Results for crystals that contain titanium: elastic constant C11, Poisson's ratio and elastic constant C13

Each row of the table is one of 9 crystals that contain titanium. The columns give the elastic constant C11, Poisson's ratio and elastic constant C13. All entries were obtained with PET-OMat-S in UPET 0.3.1.

```
crystal             C11 (GPa)  Poisson's ratio  C13 (GPa)
Hf2TiVN4 (I4/mmm)       500.6             0.27     106.82
Hf2Ti3C2N3 (R3m)        476.1             0.23     142.72
ZrTi2NbN4 (P4/mmm)      445.4             0.27     123.76
TiNb2Mo3 (P4/mmm)       282.7             0.44     145.60
TiNbCoSi2 (I-4m2)       268.3             0.32     107.20
TiCo6Si3Sn3 (P3m1)      244.8             0.30     101.62
TiCoCuRu (P4mm)         226.9             0.31     130.82
TiCrSb (P-62m)          162.7             0.36      81.67
TiAl2Co (R3m)           115.5             0.42      81.96
```

The Poisson's ratio and the elastic constant C11 tend to move in opposite directions. This holds for most entries. TiNb2Mo3 and TiCoCuRu go against this tendency. TiNb2Mo3 has the higher Poisson's ratio, 0.44 against 0.31. Yet its elastic constant C11 is higher, 282.7 GPa against 226.9 GPa. The 3 crystals that contain nitrogen have a mean Poisson's ratio of 0.26. The others have a mean of 0.36. Sorted by Poisson's ratio, the table starts with Hf2Ti3C2N3 at 0.23. It ends with TiNb2Mo3 at 0.44.